For 6 sheets that contain chromium, the band gap, ionisation energy, maximum atomic spin moment and electron affinity were calculated with HSE06 in VASP, and the results are collected in the table. The calculations start from structures that had already been relaxed with rev-vdW-DF2.

| crystal | form | band gap (eV) | ionisation energy (eV) | max. spin moment of an atom (μB) | electron affinity (eV) |
|---|---|---|---|---|---|
| CrCl3 | single layer | 4.026 | 8.458 | 3.003 | 4.43 |
| CrPS4 | single layer | 2.196 | 6.621 | 3.051 | 4.42 |
| CrClO | single layer | 3.384 | 7.611 | 2.910 | 4.23 |
| CrBr3 | 2 layers | 2.955 | 7.462 | 3.107 | 4.51 |
| CrPSe4 | single layer | 1.162 | 6.008 | 3.148 | 4.85 |
| CrSBr | single layer | 1.939 | 7.013 | 3.091 | 5.07 |

There is a tendency for a larger electron affinity to go with a larger maximum atomic spin moment. The trend does not hold everywhere. Compared with CrPS4, CrCl3 has a larger electron affinity (4.43 eV against 4.42 eV), but its maximum atomic spin moment is smaller (3.003 μB against 3.051 μB). The largest maximum atomic spin moment in the table belongs to CrPSe4 (3.148 μB), the smallest to CrClO (2.910 μB).